## Calculated substitution energy, change in volume per atom and distance to the site's neighbours of nitrogen-doped crystals

In this table you will find 16 nitrogen-doped crystals. I computed their substitution energy, change in volume per atom and distance to the site's neighbours with PBE+D3(BJ), running VASP 6.6.1.

| crystal | crystal structure | defect | substitution energy (eV) | change in volume (%) | mean distance to neighbours (Å) |
|---|---|---|---|---|---|
| GaInTeSe | P3m1 | N-doped, cell of 32 atoms | 2.6 | -3.6 | 2.145 |
| Ti2CO2 | I-4m2 | N-doped, cell of 25 atoms | -2.7 | -2.3 | 2.011 |
| BiSe | P-3m1 | N-doped, cell of 36 atoms | 2.4 | -2.1 | 2.284 |
| HfS2 | CdI2 type | N-doped, +1.6% biaxial strain in the (0001) plane, cell of 27 atoms | 1.6 | -2.0 | 2.050 |
| Mo2SeS3 | P3m1 | N-doped, cell of 24 atoms | 1.9 | -1.6 | 2.009 |
| WMoTeS3 | P3m1 | N-doped, cell of 24 atoms | 1.7 | -1.5 | 2.033 |
| Pt2TeS3 | P3m1 | N-doped, cell of 24 atoms | 3.6 | -1.3 | 2.205 |
| HgS | P3_221 | N-doped, cell of 24 atoms | 3.7 | -1.2 | 2.112 |
| Mo2Se3S | P3m1 | N-doped, cell of 24 atoms | 1.9 | -1.2 | 2.003 |
| NbTeS | P-6m2 | N-doped, cell of 24 atoms | 1.8 | -1.2 | 2.040 |
| TiS2 | CdI2 type | N-doped, +1.5% biaxial strain in the (0001) plane, cell of 27 atoms | 1.2 | -1.0 | 1.925 |
| W4Se5S3 | P3m1 | N-doped, cell of 36 atoms | 1.7 | -0.9 | 2.019 |
| WS2 | P6_3/mmc | N-doped, +2% biaxial strain in the (0001) plane, cell of 24 atoms | 1.8 | -0.6 | 2.027 |
| MoTeS | P-3m1 | N-doped, −0.8% biaxial strain in the (0001) plane, cell of 24 atoms | 1.8 | -0.3 | 1.994 |
| PtRhO4 | P3m1 | N-doped, cell of 24 atoms | 2.7 | 0.0 | 1.968 |
| TiMoS4 | P-6m2 | N-doped, cell of 24 atoms | 1.0 | 0.6 | 1.919 |

Where the distance to the site's neighbours is larger, the change in volume per atom is mostly smaller. Compare N-doped HgS and N-doped Ti2CO2. The distance to the site's neighbours is 2.112 Å for N-doped HgS and 2.011 Å for N-doped Ti2CO2, the change in volume per atom -1.2 % and -2.3 %. Here the crystal with the larger distance to the site's neighbours has the larger change in volume per atom, contrary to the trend. Likewise, N-doped NbTeS has a larger distance to the site's neighbours than N-doped Mo2SeS3, at 2.040 Å compared with 2.009 Å, while its change in volume per atom, -1.2 %, is larger than that of N-doped Mo2SeS3, which is -1.6 %. Of the crystals in the table, N-doped TiMoS4 has the largest change in volume per atom (0.6 %) and N-doped GaInTeSe the smallest (-3.6 %).

Every defect considered is neutral, and I measure its energy against the pure elements as the source and sink of atoms.